**Table of density and volume per atom for crystals of two elements**

Here we give the density and volume per atom of 16 crystals of two elements. The values come from PBE calculations in the unnamed plane-wave code. The mean atomic mass needs no calculation. The formula fixes it.

| crystal | density (g/cm³) | mean atomic mass (u) | volume per atom (Å³) |
|---|---|---|---|
| MgH2 (P4/mmm) | 1.52 | 8.77 | 9.56 |
| InB3 (Cu3Au type) | 5.31 | 36.81 | 11.51 |
| BAs (P6_422) | 5.51 | 42.87 | 12.92 |
| BeP3 (Cu3Au type) | 3.21 | 25.48 | 13.19 |
| MoSi7 (C222) | 3.91 | 36.57 | 15.52 |
| Al4P (I4/mmm) | 2.22 | 27.78 | 20.81 |
| PtSe2 (Pnnm) | 9.14 | 117.67 | 21.38 |
| Be3Te4 (P6_3/m) | 4.59 | 76.78 | 27.76 |
| Hg2Te3 (P-3m1) | 8.78 | 156.80 | 29.66 |
| K3C2 (P4/mbm) | 1.58 | 28.26 | 29.69 |
| NaAu (P6/mmm) | 6.12 | 109.98 | 29.83 |
| SbSe (P6_3/mmc) | 5.05 | 100.37 | 33.00 |
| Mg2I (antifluorite) | 2.62 | 58.50 | 37.10 |
| K3W2 (P-3m1) | 3.80 | 96.99 | 42.40 |
| CsI4 (F-43m) | 4.02 | 128.10 | 52.96 |
| CsTl2 (rutile) | 4.78 | 180.56 | 62.78 |

Of all crystals here, CsTl2 has the largest volume per atom. Its value is 62.78 Å³. The smallest volume per atom belongs to MgH2, with 9.56 Å³. The mean atomic mass and the volume per atom tend to rise together. A higher mean atomic mass usually comes with a larger volume per atom. Compare PtSe2 and Mg2I: mean atomic mass 117.67 u and 58.50 u, volume per atom 21.38 Å³ and 37.10 Å³. Here the crystal with the higher mean atomic mass has the smaller volume per atom, against the trend.